Here you will find 8 films with (0001) faces, each with its density of states near the Fermi level, net spin moment per atom and work function. None of these values are measured. They come from optB88-vdW calculations run in SIESTA. The structures used here are not relaxed with the same method. They were relaxed earlier with PBEsol.

| crystal | crystal structure | film | DOS within 0.2 eV of the Fermi level (states/eV per atom) | net moment per atom (μB) | work function (eV) |
|---|---|---|---|---|---|
| VAl3O6(0001) | – | 9 Å, V at the surface | 0.5 | 0.2 | 3.249 |
| V2O3(0001) | R-3c | 4.7 Å | 0.7 | 0.8 | 2.954 |
| Fe3Sn(0001) | – | 8 Å, Sn at the surface | 0.7 | 1.7 | 4.474 |
| Fe6GeSn(0001) | – | 8 Å, Ge at the surface | 0.7 | 1.7 | 4.519 |
| CoNiCu(0001) | – | 12 Å, Cu at the surface | 1.0 | 0.7 | 5.185 |
| CoNiPt(0001) | – | 12 Å, Pt at the surface | 1.1 | 0.9 | 5.461 |
| CoNi2(0001) | – | 12 Å, Ni at the surface | 1.3 | 1.0 | 4.910 |
| CoNiRu(0001) | – | 12 Å, Ru at the surface | 1.4 | 0.6 | 5.241 |

Within this set, there is no clear link between work function and net spin moment per atom.